Band gap, ionisation energy and electron affinity for a set of films with (010) faces

Here 8 films with (010) faces are compared by their band gap, ionisation energy and electron affinity, each value calculated with LAK as implemented in VASP. These values were computed on structures relaxed beforehand with PBE.

```
crystal              crystal structure                    film  band gap (eV)  ionisation energy (eV)  electron affinity (eV)
LuSc2N3(010)                      Immm                   9.2 Å            0.6                    3.63                    2.98
AlGaInP3(010)                       Cm                   4.0 Å            2.5                    6.02                    3.54
Al3Ga3Bi2SbAs3(010)                 Cm                  12.8 Å            0.9                    4.56                    3.68
Ge3TeSeS(010)                       Cm                   8.0 Å            1.2                    5.10                    3.92
Al3As2P(010)                      Imm2                  12.0 Å            1.7                    5.79                    4.10
Ta2O5(010)                        Cmmm                  19.7 Å            1.5                    5.93                    4.40
SiGeO4(010)                       Cmmm                   6.2 Å            3.1                    8.41                    5.36
SnO2(010)                            –  12 Å, O at the surface            1.5                    7.67                    6.20
```

At the top of the range stands SiGeO4(010), with an ionisation energy of 8.41 eV. At the bottom stands LuSc2N3(010), with 3.63 eV. Next, set band gap against ionisation energy. On the whole, the crystals with a larger band gap are those with a higher ionisation energy. Against the tendency, Al3As2P(010) combines a larger band gap than SnO2(010) (1.7 eV against 1.5 eV) with an ionisation energy that is lower (5.79 eV against 7.67 eV). The 3 crystals that contain oxygen have a mean ionisation energy of 7.34 eV. The others average 5.02 eV.